## Crystals of space group Fm-3m that contain fluorine: mean nearest-neighbour distance, minimum direct gap and effective electron mass

The table lists 6 crystals of space group Fm-3m that contain fluorine with their mean nearest-neighbour distance, minimum direct gap and effective electron mass, calculated with PBE in ABINIT.

| crystal | mean nearest-neighbour distance (Å) | minimum direct gap (eV) | electron mass (mₑ) |
|---|---|---|---|
| NaPF6 | 1.721 | 7.1 | 0.670 |
| YF3 | 2.419 | 6.1 | 0.906 |
| NaAsF6 | 1.833 | 5.1 | 0.936 |
| NaSbF6 | 1.971 | 4.9 | 0.937 |
| BiF3 | 2.505 | 4.1 | 0.554 |
| SbF3 | 2.466 | 3.4 | 0.526 |

The mean nearest-neighbour distance and the minimum direct gap tend to move in opposite directions. Against the tendency, the minimum direct gap of YF3 is larger than that of NaAsF6 (6.1 eV against 5.1 eV), although YF3 has the larger mean nearest-neighbour distance (2.419 Å against 1.833 Å). The mean nearest-neighbour distance rises step by step along NaPF6 1.721 Å, NaAsF6 1.833 Å, NaSbF6 1.971 Å, where only one element changes, down its group. The largest mean nearest-neighbour distance in the table is found for BiF3 (2.505 Å), the smallest for NaPF6 (1.721 Å).